Calculated formation energies for crystals that contain nickel

PBEsol calculations in Quantum ESPRESSO supply the formation energies for the 15 crystals that contain nickel of this table. The column of mean atomic mass is taken from the formula of each crystal.

| crystal | mean atomic mass (u) | formation energy (eV/atom) |
|---|---|---|
| Al6Ni (I4/mmm) | 31.51 | −0.1831 |
| Co2Ni3Si10 (Immm) | 38.32 | −0.5256 |
| YNi2B2C (I4/mmm) | 39.99 | −0.5502 |
| BaNiF4 (Cmc2_1) | 45.34 | −2.7582 |
| TiNi5Si2B (Amm2) | 45.37 | −0.4972 |
| ZnNi3C (Pm-3m) | 50.69 | −0.0889 |
| CoNi5PdIrSi8 (Pm) | 54.73 | −0.6006 |
| Ni4SiGe (P-6) | 55.91 | −0.4754 |
| FeNi (CsCl type) | 57.27 | 0.0963 |
| Ni5PtSi4Ge2 (Pm) | 62.18 | −0.4374 |
| Ni5Ru2Si2Ge2 (P3m1) | 63.37 | −0.3119 |
| CdNi4Ge (P-6m2) | 69.97 | −0.0488 |
| Ni3Sn (Pmmn) | 73.70 | −0.2061 |
| NiPtSi2 (Pmn2_1) | 77.49 | −0.6391 |
| Ni2Pt2SiGe3 (I4mm) | 94.19 | −0.3626 |

FeNi has the highest formation energy in the table (0.0963 eV/atom). The lowest belongs to BaNiF4 (−2.7582 eV/atom). In this table, the mean atomic mass and the formation energy show no clear relation.

Some of these crystals exist only on paper, and calculations of this kind do not show which of them can be made.